### Calculated band gap and effective electron mass of crystals of three elements

For 10 crystals of three elements, the band gap and effective electron mass were calculated with GLLB-SC, using GPAW. The table collects the results. Before these calculations, all structures were relaxed with a different method, PBE. The mean atomic mass is not a calculated result. It follows directly from the formula.

| crystal | structure | mean atomic mass (u) | band gap (eV) | electron mass (mₑ) |
|---|---|---|---|---|
| SrZn2N2 | P-3m1 | 49.28 | 1.39 | 0.1 |
| Ge2SnN4 | Cc | 45.71 | 1.68 | 0.2 |
| Ga8SbP7 | Cm | 56.02 | 0.68 | 0.2 |
| AlGa2N3 | P3m1 | 34.74 | 3.59 | 0.2 |
| HfSnS4 | Imma | 70.91 | 1.20 | 0.2 |
| Si5SnC6 | P31m | 27.60 | 4.05 | 0.4 |
| Ca2SbF | R-3m | 55.23 | 2.36 | 0.5 |
| SrHfO3 | cubic perovskite | 62.82 | 6.79 | 0.6 |
| Si2GeO6 | C222 | 24.98 | 7.81 | 0.6 |
| Ti5SiN8 | I-4 | 27.11 | 2.40 | 1.3 |

Of all entries, Ti5SiN8 shows the largest effective electron mass and SrZn2N2 the smallest effective electron mass. Crystals with a larger effective electron mass mostly have a larger band gap as well. Ga8SbP7 and SrZn2N2 go against the tendency. With 0.2 mₑ against 0.1 mₑ, the effective electron mass of Ga8SbP7 is larger, while its band gap, 0.68 eV, is smaller than that of SrZn2N2, 1.39 eV. The 3 crystals that contain silicon have a mean effective electron mass of 0.8 mₑ, the others one of 0.3 mₑ.